## Calculated density and elastic constant C12 of crystals that contain zinc

Using UPET at the PET-OMat-S+D3(BJ) level, we have calculated the density and elastic constant C12 of 9 crystals that contain zinc. The results are collected in the table below.

| crystal | density (g/cm³) | C12 (GPa) |
|---|---|---|
| ZnHg2Se3 (I-4m2) | 7.19 | 29.30 |
| Zn2HgTe2Se (I-4m2) | 6.49 | 24.94 |
| ZnPbTe2 (P6_3mc) | 6.43 | 21.65 |
| Zn2CdTe2Se (P3m1) | 5.64 | 35.01 |
| ZnCu2GeSe4 (I-4) | 5.58 | 56.07 |
| Zn2TeS (P3m1) | 5.08 | 48.90 |
| Zn2NCl (R3m) | 4.51 | 66.03 |
| Y2ZnS4 (spinel) | 3.82 | 56.23 |
| Sc2Zn2S5 (P-3m1) | 3.79 | 40.17 |

- On the whole, the data show an inverse tendency, with a lower density mostly found alongside a higher elastic constant C12.
- Comparing ZnHg2Se3 with ZnPbTe2 illustrates a departure from the trend. With an elastic constant C12 of 29.30 GPa against 21.65 GPa, ZnHg2Se3 might be expected to follow the pattern, yet its density of 7.19 g/cm³ is higher than the 6.43 g/cm³ found for ZnPbTe2.
- Averaged over the 4 crystals that contain tellurium, the elastic constant C12 is 32.62 GPa. For the other crystals the mean is 49.56 GPa.